# Calculated formation energy, volume per atom and band gap of crystals of space group P3m1 that contain phosphorus

The table below lists the formation energy, volume per atom and band gap of 8 crystals of space group P3m1 that contain phosphorus. I calculated all values with LDA in CP2K 2026.2.

```
crystal	formation energy (eV/atom)	volume per atom (Å³)	band gap (eV)
B3AsP2	-0.315	11.94	1.07
Al2GaB3P6	-0.230	15.38	0.27
AlBP2	-0.244	15.44	0.35
Ga3AsP2	-0.386	20.52	1.15
Al3AsP2	-0.585	20.75	1.27
Ga2SbP	-0.196	23.61	0.00
GaInBiP	0.035	27.44	0.00
In3SbAsP	-0.141	28.65	0.00
```

Crystals with a higher formation energy mostly have a smaller band gap. With LDA, calculated band gaps usually come out smaller than the measured values.